## Gap between filled and empty levels and maximum shift of a host atom of point defects in crystals that contain tungsten

We calculated the gap between filled and empty levels and maximum shift of a host atom of 14 point defects in crystals that contain tungsten with rVV10, using the unnamed code, and collected the results in the table below.

| crystal | crystal structure | defect | gap between filled and empty levels (eV) | max. shift of a host atom (Å) |
|---|---|---|---|---|
| W3MoS8 | P-6m2 | Mo-on-W antisite (site 2 of 2), cell of 48 atoms | 0.826 | 0.01 |
| WTeS | P-6m2 | W-on-Te antisite (site 2 of 2), cell of 36 atoms | 0.000 | 0.16 |
| WMoS4 | P-3m1 | W vacancy, cell of 35 atoms | 0.147 | 0.33 |
| WMo3Te7Se | P3m1 | W-on-Te antisite (site 5 of 7), cell of 36 atoms | 0.000 | 0.17 |
| WMoSe2S2 | P3m1 | W vacancy (next to 6 S), cell of 35 atoms | 0.042 | 0.34 |
| WMo3Te4S4 | P3m1 | W-on-Mo antisite (site 2 of 3), cell of 36 atoms | 0.000 | 0.01 |
| WMoTe4 | P-6m2 | Te vacancy (next to 3 W), cell of 23 atoms | 0.150 | 0.28 |
| WMoTe2Se2 | P-6m2 | Se-on-W antisite, cell of 24 atoms | 0.061 | 0.19 |
| WMo2Te4Se2 | P-6m2 | H interstitial, cell of 37 atoms | 0.000 | 0.10 |
| W2Mo2Se5S3 | P3m1 | Se vacancy (site 1 of 5), cell of 35 atoms | 0.021 | 0.06 |
| WMo3Te6Se2 | P3m1 | Mo vacancy (site 1 of 3), cell of 35 atoms | 0.000 | 0.23 |
| W4Se7S | Pm | Se vacancy (site 5 of 7), cell of 23 atoms | 0.479 | 0.09 |
| W2Mo2Te5Se2S | Cm | F interstitial, cell of 25 atoms | 0.000 | 0.12 |
| WMo3Te4Se4 | Imm2 | W-on-Mo antisite (next to 3 Se and 3 Te), cell of 24 atoms | 0.714 | 0.01 |

Knowing the gap between filled and empty levels of a crystal in this table says little about its maximum shift of a host atom.